## Volumes per atom across crystals of two elements, calculated values

The volumes per atom of 6 crystals of two elements are tabulated below. I obtained them from calculations with PBE, carried out in VASP. I derived the mean atomic mass from each formula. It is not an output of the calculations.

| crystal | mean atomic mass (u) | volume per atom (Å³) |
|---|---|---|
| HgTe (P3m1) | 164.1 | 36.8 |
| Sb2Se (P4/mmm) | 107.5 | 26.8 |
| Li2C (I4/mmm) | 8.6 | 8.9 |
| SiSn5 (P-6m2) | 103.6 | 25.8 |
| CsCu3 (Cu3Au type) | 80.9 | 22.5 |
| HfW (zinc blende) | 181.2 | 28.9 |

I see a tendency for the volume per atom to follow the mean atomic mass: where the mean atomic mass is higher, the volume per atom is mostly larger too. One exception is HfW: its mean atomic mass is higher than that of HgTe (181.2 u against 164.1 u), yet its volume per atom is smaller (28.9 Å³ against 36.8 Å³). The volume per atom ranges from 8.9 Å³ for Li2C to 36.8 Å³ for HgTe.